I used GPAW with HSE06@PBE to calculate the ionisation energy, band gap and electron affinity for 10 films that contain cadmium. The table gives the values I obtained. The crystal structures used here had already been relaxed with r2SCAN.

| crystal | crystal structure | film | ionisation energy (eV) | band gap (eV) | electron affinity (eV) |
|---|---|---|---|---|---|
| Cd2HgTe2S(010) | Imm2 | 6.7 Å | 5.6 | 1.47 | 4.18 |
| Cd3SeS2(100) | Imm2 | 10.4 Å | 6.5 | 2.29 | 4.17 |
| CdS(110) | zinc blende | 8.2 Å | 6.7 | 2.54 | 4.13 |
| ZnCd2Se2S(100) | I-4m2 | 8.4 Å | 6.3 | 2.37 | 3.97 |
| Cd2SeS(11-20) | P3m1 | 6.3 Å | 6.5 | 2.69 | 3.85 |
| CdP2(010) | Pna2_1 | 11.0 Å | 5.2 | 1.51 | 3.68 |
| ZnCd2TeSe2(11-20) | P3m1 | 4.4 Å | 6.2 | 2.78 | 3.39 |
| MgCdSeS(11-20) | P3m1 | 4.2 Å | 7.0 | 3.70 | 3.32 |
| ZnCdHgTe3(100) | Imm2 | 4.5 Å | 5.6 | 2.33 | 3.26 |
| BaCd2P2(11-20) | P-3m1 | 4.5 Å | 4.3 | 1.66 | 2.68 |

When I compared the ionisation energy with the band gap, a higher ionisation energy was most of the time linked to a larger band gap. An example that breaks the pattern is Cd3SeS2(100) compared with ZnCd2TeSe2(11-20). Its ionisation energy (6.5 eV) is higher than that of ZnCd2TeSe2(11-20) (6.2 eV), and still its band gap (2.29 eV) is smaller than the 2.78 eV of ZnCd2TeSe2(11-20).